The volume per atom, band gap and formation energy were calculated for 17 crystals that contain zinc. The method is PW91. The program is SIESTA. The mean atomic mass is not a calculated result. It follows from the formula.

| crystal | structure | volume per atom (Å³) | band gap (eV) | mean atomic mass (u) | formation energy (eV/atom) |
|---|---|---|---|---|---|
| ScZnAlO4 | R3m | 11.12 | 3.312 | 28.8 | -2.9480 |
| ZrTiZn2O6 | C2/m | 12.82 | 2.375 | 36.6 | -2.5242 |
| Mg5Zn3O8 | R3m | 9.91 | 1.996 | 27.9 | -2.3763 |
| MgZnGa4O8 | F-43m | 10.90 | 2.580 | 35.5 | -2.0023 |
| Mg2ZnCdO4 | P4mm | 11.01 | 0.701 | 36.3 | -1.9887 |
| ZnAlTlO4 | R3m | 12.32 | 0.788 | 51.5 | -1.8260 |
| Zn3CdO4 | Cm | 13.43 | 0.446 | 46.6 | -1.3666 |
| ZnH2SO5 | P-1 | 9.92 | 4.386 | 19.9 | -1.3623 |
| ZnCuH4S2O10 | P-1 | 10.11 | 0.519 | 19.8 | -1.2224 |
| ZnCdO2 | P4/mmm | 12.04 | 0.000 | 52.4 | -1.2079 |
| Mg5Zn3Se8 | R3m | 20.66 | 0.151 | 59.3 | -0.9549 |
| Zn3Cd2TeS4 | R3m | 24.44 | 0.000 | 67.7 | -0.6317 |
| YZn2Cu | Heusler | 16.63 | 0.000 | 70.8 | -0.2821 |
| ZnGeN2 | R3m | 12.10 | 0.000 | 41.5 | -0.2089 |
| TiZn | R-3m | 15.82 | 0.000 | 56.6 | -0.0417 |
| Zn3P2 | Pn-3m | 18.87 | 0.000 | 51.6 | 0.0441 |
| ZnPtAs2 | R3m | 23.02 | 0.000 | 102.6 | 0.0632 |

The mean atomic mass and the volume per atom tend to rise together. A higher mean atomic mass mostly goes with a larger volume per atom. One exception is ZnCdO2. It has a higher mean atomic mass than ZrTiZn2O6 (52.4 u against 36.6 u), but a smaller volume per atom (12.04 Å³ against 12.82 Å³).

A further exception is Mg5Zn3O8 compared with ZnCuH4S2O10. The mean atomic mass of Mg5Zn3O8 is higher, 27.9 u compared with 19.8 u. Yet its volume per atom, 9.91 Å³, is smaller than the 10.11 Å³ of ZnCuH4S2O10. The mean volume per atom is 11.36 Å³ for the crystals that contain oxygen. There are 10 of them. The mean for all other crystals is 18.79 Å³.